**Worked example: surface energy and mean nearest-neighbour distance of films with (001) faces that contain gold**

We start from 10 films with (001) faces that contain gold. For each of them the table gives the surface energy and mean nearest-neighbour distance, calculated at the EAM level with LAMMPS.

```
crystal      crystal structure    film  surface energy (J/m²)  mean nearest-neighbour distance (Å)
Ag2Au3(001)               Immm  21.5 Å                  0.904                                2.817
TiAu4(001)                I4/m   7.9 Å                  1.064                                2.816
Ag3Au(001)                C2/m   9.8 Å                  1.160                                2.803
AgAu4(001)                Immm  14.7 Å                  1.221                                2.788
Au(001)                    fcc  10.4 Å                  1.303                                2.781
AgAu6(001)                C2/m  12.7 Å                  1.285                                2.778
AuPt3(001)                C2/c   6.9 Å                  1.069                                2.752
AuPd2(001)                Cmcm   5.9 Å                  1.406                                2.725
CuAu2(001)                C2/c   6.8 Å                  1.277                                2.655
NiAu(001)                 C2/m   8.6 Å                  1.323                                2.582
```

Compare the mean nearest-neighbour distance with the surface energy: where the first is larger, the second is usually lower. Compare AgAu4(001) with AuPt3(001). Although AgAu4(001) has the larger mean nearest-neighbour distance of the two (2.788 Å against 2.752 Å), its surface energy of 1.221 J/m² is higher than the 1.069 J/m² of AuPt3(001).